## Vanadium-doped crystals that contain oxygen: maximum atomic spin moment and gap between filled and empty levels

Each row is one of 10 vanadium-doped crystals that contain oxygen. The maximum atomic spin moment and gap between filled and empty levels come from calculations with PBEsol. The program was the unnamed code.

| crystal | crystal structure | defect | max. spin moment of an atom (μB) | gap between filled and empty levels (eV) |
|---|---|---|---|---|
| MgTi2O5 | Cmcm | V-doped, cell of 48 atoms | 0.68 | 0.48 |
| TiO2 | Imma | V-doped, +3% biaxial strain in the (100) plane, cell of 30 atoms | 0.67 | 0.00 |
| BaSrZrTiO6 | P4_2/m | V-doped, cell of 40 atoms | 0.65 | 0.13 |
| TiSnO4 | Cmmm | V-doped, cell of 24 atoms | 0.75 | 0.23 |
| Zr2HfTiO8 | I-42m | V-doped, cell of 60 atoms | 0.86 | 0.65 |
| SrTiO3 | Amm2 | V-doped, cell of 30 atoms | 0.48 | 0.00 |
| AgMo2BiO8 | I-4 | V-doped, cell of 24 atoms | 0.22 | 0.00 |
| MgO | rock salt | V-doped, cell of 54 atoms | 2.28 | 0.86 |
| HfTi3O8 | C222 | V-doped, cell of 36 atoms | 0.71 | 0.00 |
| Na2MoO4 | spinel | V-doped, cell of 56 atoms | 0.20 | 0.00 |

Crystals with a larger maximum atomic spin moment tend to have a larger gap between filled and empty levels as well. The rule is not strict. V-doped HfTi3O8 is an exception. Its maximum atomic spin moment is larger than that of V-doped BaSrZrTiO6 (0.71 μB against 0.65 μB). Yet its gap between filled and empty levels is smaller: 0.00 eV against 0.13 eV. Of all the crystals here, V-doped MgO has the largest maximum atomic spin moment: 2.28 μB. At the other end sits V-doped Na2MoO4, with 0.20 μB.